Calculated volume per atom, shear modulus, longitudinal speed of sound and Poisson's ratio of crystals of three elements

The table covers 6 crystals of three elements. Each row gives volume per atom, shear modulus, longitudinal speed of sound and Poisson's ratio as calculated with PBEsol+D3, using GPAW.

| crystal | volume per atom (Å³) | shear modulus (GPa) | longitudinal speed of sound (km/s) | Poisson's ratio |
|---|---|---|---|---|
| GaB3N4 (P-43m) | 7.204 | 228 | 11.75 | 0.21 |
| Ga2AsP (P-4m2) | 21.425 | 46 | 5.48 | 0.26 |
| GaInP2 (P-4m2) | 22.493 | 39 | 5.38 | 0.29 |
| CsCdBr3 (cubic perovskite) | 32.402 | 16 | 3.35 | 0.29 |
| GaIn3P4 (P-43m) | 23.632 | 35 | 5.07 | 0.30 |
| Cd3Te2Se (I-4m2) | 30.822 | 14 | 3.37 | 0.37 |

GaB3N4 has the smallest volume per atom, 7.204 Å³, and CsCdBr3 the largest, 32.402 Å³. If you sort the table by longitudinal speed of sound, you get the order by volume per atom turned upside down, without a single exception.